Below are the formation energy and degree of spin polarisation near the Fermi level of 11 crystals of four elements. These were computed, not measured. We used PBE as run in Quantum ESPRESSO. The mean atomic mass came from the formula alone, not from the calculations.

```
crystal      structure  formation energy (eV/atom)  mean atomic mass (u)  degree of spin polarisation (%)
CoRePb2O6         I4/m                      -1.207                  75.6                               58
Hf3Co3Si2Ge      P-62m                      -0.727                  93.5                                3
MgHfFe2Pt2        Imm2                      -0.533                 117.4                               30
CoNiPdPt          Cmmm                       0.017                 104.8                               64
BaRu2PbO6         Imm2                      -1.336                  64.3                               42
Ba2MnReSb4       I-4m2                      -0.345                 125.4                                1
Al4Fe2CoRh      P4/mmm                      -0.561                  47.7                               64
MnCoNiRu          Pmmm                       0.072                  68.4                               37
La2CrFeO6       P4/mmm                      -2.522                  48.2                               10
ZrHfCr3N5         Imm2                      -0.924                  49.6                                5
CrFeBSb         Pmn2_1                       0.236                  60.1                                8
```

Mean atomic mass and degree of spin polarisation near the Fermi level showed no clear relation in this table. Compare Al4Fe2CoRh with La2CrFeO6. Their mean atomic mass values were close, 47.7 u and 48.2 u. Their degree of spin polarisation near the Fermi level values, 64 % and 10 %, were clearly apart.